Take 15 crystals of two elements. Their mean nearest-neighbour distance, Poisson's ratio, elastic constant C11 and transverse speed of sound were worked out with CHGNet 0.3.0 in the chgnet package, and that is what the table shows.

```
crystal,mean nearest-neighbour distance (Å),Poisson's ratio,C11 (GPa),transverse speed of sound (km/s)
SnSe (rock salt),3.03,0.47,53.2,0.68
CdTe (zinc blende),2.87,0.46,29.3,0.65
MgZr3 (Cu3Au type),3.17,0.45,77.9,1.18
NbIr3 (Cu3Au type),2.78,0.42,299.0,1.52
LaAl2 (cubic Laves),3.04,0.41,83.1,1.58
HfCo2 (cubic Laves),2.57,0.41,215.3,1.66
AlAs (wurtzite),2.48,0.41,67.2,1.83
CuCl (wurtzite),2.32,0.40,79.6,1.71
Mg3Al (Cu3Au type),3.09,0.39,53.4,2.24
AlIr (CsCl type),2.61,0.38,282.2,2.11
MgS (wurtzite),2.47,0.35,56.6,2.61
ZnS (rock salt),2.56,0.34,156.5,2.50
CaCu5 (P6/mmm),2.57,0.34,123.8,2.20
TiC (rock salt),2.17,0.33,443.3,4.59
GeO2 (P4_2/mnm),1.90,0.27,228.4,4.08
```

If you run down the column, MgZr3 has the largest mean nearest-neighbour distance at 3.17 Å, and GeO2 has the smallest at 1.90 Å. Looking across the table, a higher Poisson's ratio tends to come with a larger mean nearest-neighbour distance. Compare CuCl with CaCu5. The Poisson's ratio is higher for CuCl (0.40 against 0.34), but the mean nearest-neighbour distance of CuCl is smaller (2.32 Å against 2.57 Å).